We take 7 crystals of three elements and compare their density of states near the Fermi level, mean nearest-neighbour distance, formation energy and density, calculated with PBE using GPAW 26.7.0.

| crystal | structure | DOS within 0.2 eV of the Fermi level (states/eV per atom) | mean nearest-neighbour distance (Å) | formation energy (eV/atom) | density (g/cm³) |
|---|---|---|---|---|---|
| TiCoSn | P6_3/mmc | 0.877 | 2.6276 | −0.31 | 7.96 |
| AlCo2Cu | P3m1 | 0.842 | 2.4959 | −0.01 | 7.13 |
| TaAlCo2 | P4/mmm | 0.734 | 2.5314 | −0.38 | 10.45 |
| V2WGe6 | C222 | 0.511 | 2.6065 | −0.09 | 8.84 |
| Al4Pt3Rh | R3 | 0.465 | 2.5817 | −0.99 | 11.22 |
| HfIrSi2 | Pmn2_1 | 0.402 | 2.5528 | −0.63 | 11.47 |
| LaGa6Pd | P4/mmm | 0.320 | 2.6558 | −0.53 | 7.02 |

AlCo2Cu has the highest formation energy in the table, −0.01 eV/atom, while Al4Pt3Rh has the lowest, −0.99 eV/atom. A higher formation energy usually comes with a higher density of states near the Fermi level here, with some exceptions.

The trend fails for LaGa6Pd and Al4Pt3Rh. LaGa6Pd leads in formation energy, −0.53 eV/atom to −0.99 eV/atom, and yet its density of states near the Fermi level of 0.320 states/eV per atom is lower than the 0.465 states/eV per atom of Al4Pt3Rh. For the 3 crystals that contain cobalt, the mean formation energy comes to −0.23 eV/atom. The others average −0.56 eV/atom.